Calculation results for crystals of space group P6_3/mmc that contain aluminium, formation energy, minimum optical phonon frequency, mean nearest-neighbour distance and maximum zone-centre phonon frequency without LO shift

The table lists the formation energy, minimum optical phonon frequency, mean nearest-neighbour distance and maximum zone-centre phonon frequency without LO shift of 13 crystals of space group P6_3/mmc that contain aluminium. All values were calculated with PBEsol in GPAW 26.7.0.

| crystal | formation energy (eV/atom) | min. optical phonon at Γ (cm⁻¹) | mean nearest-neighbour distance (Å) | max. phonon at Γ, no LO shift (cm⁻¹) |
|---|---|---|---|---|
| ScAl3C3 | −0.37 | 72.1 | 2.06 | 789.4 |
| Ti2AlB | −0.36 | 86.6 | 2.36 | 615.7 |
| Ti3Al | −0.28 | 144.3 | 2.80 | 321.7 |
| Ta2Al3Rh | −0.55 | 79.3 | 2.61 | 534.9 |
| AlW3C2 | 0.08 | 32.9 | 2.23 | 664.7 |
| YAl3 | −0.46 | 127.5 | 2.83 | 331.1 |
| TiAlMo2C2 | −0.53 | 69.9 | 2.22 | 725.2 |
| Ta2Al3Ni | −0.47 | 112.7 | 2.57 | 553.4 |
| Al3Sn | 0.13 | 41.1 | 2.91 | 239.2 |
| AlC | 0.50 | 148.1 | 2.01 | 656.2 |
| Ta2Al3Pt | −0.61 | 80.7 | 2.62 | 544.4 |
| TiNb2AlC2 | −0.73 | 74.5 | 2.27 | 670.8 |
| Ta2Al3Ir | −0.56 | 53.5 | 2.63 | 547.0 |

The mean nearest-neighbour distance ranges from 2.01 Å for AlC to 2.91 Å for Al3Sn. Crystals with a larger mean nearest-neighbour distance mostly have a lower maximum zone-centre phonon frequency without LO shift. TiAlMo2C2 and AlC break the tendency. With 2.22 Å, the mean nearest-neighbour distance of TiAlMo2C2 is larger than the 2.01 Å of AlC. Its maximum zone-centre phonon frequency without LO shift, 725.2 cm⁻¹, is higher than the 656.2 cm⁻¹ of AlC.